Calculated mean nearest-neighbour distance, density of states near the Fermi level and formation energy for crystals of space group Pm that contain silicon

Calculations with PBE in VASP were carried out for 14 crystals of space group Pm that contain silicon, and the resulting mean nearest-neighbour distance, density of states near the Fermi level and formation energy are tabulated below.

| crystal | mean nearest-neighbour distance (Å) | DOS within 0.2 eV of the Fermi level (states/eV per atom) | formation energy (eV/atom) |
|---|---|---|---|
| Hf4PtSi3 | 2.61 | 0.578 | -0.8456 |
| Ta3MoSi4 | 2.53 | 0.554 | -0.3631 |
| Nb3MoSi4 | 2.53 | 0.594 | -0.4759 |
| ZrTa3Si4 | 2.53 | 0.531 | -0.5225 |
| ZrTiW2Si4 | 2.53 | 0.668 | -0.3632 |
| ZrTi2WSi4 | 2.51 | 0.542 | -0.5797 |
| Ti3WSi4 | 2.47 | 0.581 | -0.5736 |
| HfNiSiGe | 2.47 | 0.521 | -0.3497 |
| Pt5RuSiGe2 | 2.44 | 0.539 | -0.3609 |
| NiPt2IrSi4 | 2.40 | 0.258 | -0.6473 |
| NiAg2PtSi4 | 2.39 | 0.311 | -0.1293 |
| CoNi2PtSi4 | 2.31 | 0.287 | -0.5611 |
| VCo2Ni2Si3 | 2.29 | 0.505 | -0.4163 |
| Si4Ge3C | 2.20 | 0.130 | 0.2896 |

Among the crystals listed, the density of states near the Fermi level is highest for ZrTiW2Si4 at 0.668 states/eV per atom and lowest for Si4Ge3C at 0.130 states/eV per atom. The mean nearest-neighbour distance mostly increases along with the density of states near the Fermi level. This does not hold for Ti3WSi4 and ZrTa3Si4. The density of states near the Fermi level of Ti3WSi4 is higher, 0.581 states/eV per atom against 0.531 states/eV per atom, while its mean nearest-neighbour distance is smaller, 2.47 Å against 2.53 Å. A further exception is found for VCo2Ni2Si3 and NiPt2IrSi4: the density of states near the Fermi level of VCo2Ni2Si3 is higher (0.505 states/eV per atom against 0.258 states/eV per atom), yet its mean nearest-neighbour distance is smaller than that of NiPt2IrSi4 (2.29 Å against 2.40 Å). A mean density of states near the Fermi level of 0.597 states/eV per atom is found for the 3 crystals that contain titanium, compared with 0.437 states/eV per atom for the rest.